**Calculation record: density of states near the Fermi level and work function of films that contain zirconium**

The table lists the calculated density of states near the Fermi level and work function of 12 films that contain zirconium. All values were obtained with PBE in GPAW 26.7.0. Before these calculations, all structures had been relaxed with PBEsol.

| crystal | crystal structure | film | DOS within 0.2 eV of the Fermi level (states/eV per atom) | work function (eV) |
|---|---|---|---|---|
| ZrTiC2(010) | Pmmn | 9.0 Å | 0.16 | 4.12 |
| ZrTiSi2Ge2(100) | C2 | 6.6 Å | 0.56 | 4.08 |
| Zr3Ta(10-10) | – | 11 Å, Ta at the surface | 1.54 | 4.05 |
| ZrTi2NbSi4(100) | – | 10 Å, Nb at the surface | 0.54 | 4.02 |
| Zr2GaBi(010) | Amm2 | 7.8 Å | 1.05 | 3.87 |
| Zr2Fe(101) | I4/mcm | 10.4 Å | 1.20 | 3.73 |
| Zr2CuPt(110) | – | 9 Å, Cu at the surface | 1.01 | 3.71 |
| ScZrCu2(110) | P4/mmm | 6.8 Å | 1.15 | 3.59 |
| CsZr2As2(100) | I4/mmm | 9.1 Å | 0.64 | 3.41 |
| Zr2Ta3(0001) | R-3m | 9.8 Å | 1.46 | 3.04 |
| ZrWN2(11-20) | P-6m2 | 7.3 Å | 0.28 | 2.92 |
| ZrN(001) | rock salt | 9.1 Å | 0.42 | 2.19 |

Within this table, knowing the work function of a crystal does not indicate its density of states near the Fermi level. The 3 crystals that contain titanium have a mean density of states near the Fermi level of 0.42 states/eV per atom, the others a mean of 0.97 states/eV per atom.